Density and volume per atom of crystals of four elements

The table lists the density and volume per atom of 14 crystals of four elements. We calculate all values with PBE+U in Quantum ESPRESSO 7.5. Calculations of this kind do not show whether all of these crystals can be made, and some of them exist only on paper.

```
crystal,structure,density (g/cm³),volume per atom (Å³)
Sr2ZrTiO6,I4/m,5.163,13.20
Ca2TiPbO6,Fm-3m,5.330,13.43
YInCu2O4,C2/m,5.430,15.09
Sr2TiSnO6,Fm-3m,5.548,13.10
NaTi2BiO6,R3,5.760,12.21
Ba2ZrTiO6,Fm-3m,6.022,14.06
V2BiSbO8,P422,6.124,12.67
Sr2TiPbO6,Fm-3m,6.296,13.88
SrTi2PbO6,Fm-3m,6.524,12.38
Ba2TiPbO6,Fm-3m,7.103,14.63
ZrTiPb2O6,I4/m,8.009,13.47
TiSnPb2O6,Fm-3m,8.448,13.31
HfTiPb2O6,Imm2,8.938,13.69
HfTiPb2O6,R3m,8.939,13.69
```

In this table, the density and the volume per atom show no clear relation. Dividing the mean atomic mass (in u) by the volume per atom (in Å³) gives the density once the result is multiplied by 1.6605 to convert it to g/cm³. The largest volume per atom we find is that of YInCu2O4, 15.09 Å³, and the smallest volume per atom is that of NaTi2BiO6, 12.21 Å³.